For 17 crystals that contain lutetium I ran PBE calculations in CP2K 2026.2. The table shows the resulting mean nearest-neighbour distance, formation energy and density. The mean atomic mass in the table is taken from the formula and is not a calculation result.

| crystal | mean atomic mass (u) | mean nearest-neighbour distance (Å) | formation energy (eV/atom) | density (g/cm³) |
|---|---|---|---|---|
| LuMg6Sc (P-6m2) | 45.72 | 3.1983 | −0.025 | 3.159 |
| LuY3Mg2 (C2) | 81.72 | 3.4033 | 0.044 | 4.634 |
| LuTaO4 (Pmn2_1) | 69.99 | 1.9331 | −3.169 | 5.445 |
| Lu2VAsO8 (I-4m2) | 50.32 | 1.8164 | −2.594 | 6.362 |
| Lu2Zr3Al3 (Amm2) | 88.07 | 3.0236 | −0.131 | 6.692 |
| La2LuAlO6 (R3) | 57.58 | 2.0870 | −3.152 | 6.698 |
| LuYAl2O6 (P4/mmm) | 41.38 | 1.9994 | −3.121 | 6.796 |
| Cs2LuTa2O8 (P4/mmm) | 71.59 | 2.2810 | −2.474 | 6.797 |
| LuVO4 (I4_1/a) | 48.32 | 1.8361 | −2.950 | 6.879 |
| Lu3AlO6 (Cm) | 64.79 | 2.0102 | −3.233 | 7.683 |
| LuTaO4 (C2/m) | 69.99 | 1.9625 | −3.246 | 7.779 |
| LaLuO3 (cubic perovskite) | 72.38 | 2.3007 | −3.083 | 7.832 |
| LuNi2B2C (I4/mmm) | 54.33 | 1.8483 | −0.521 | 8.504 |
| LuS (rock salt) | 103.52 | 2.6884 | −1.895 | 8.847 |
| Lu3Ru2 (P6_3/m) | 145.41 | 2.7767 | −0.300 | 10.735 |
| LuN (rock salt) | 94.49 | 2.3808 | −1.860 | 11.626 |
| Lu3NiPt2Bi3 (Imm2) | 177.86 | 2.8246 | −0.816 | 12.225 |

In general, the mean nearest-neighbour distance and the formation energy go up together here. Where the mean nearest-neighbour distance is larger, the formation energy tends to be higher too. I'd point to LaLuO3 and LuNi2B2C as one exception. The mean nearest-neighbour distance is 2.3007 Å for LaLuO3 and 1.8483 Å for LuNi2B2C, while the formation energy is −3.083 eV/atom for LaLuO3 and −0.521 eV/atom for LuNi2B2C, so the formation energy of LaLuO3 is lower despite its larger mean nearest-neighbour distance. Keep in mind that these calculations say nothing about whether every crystal here can be made. Some are only hypothetical.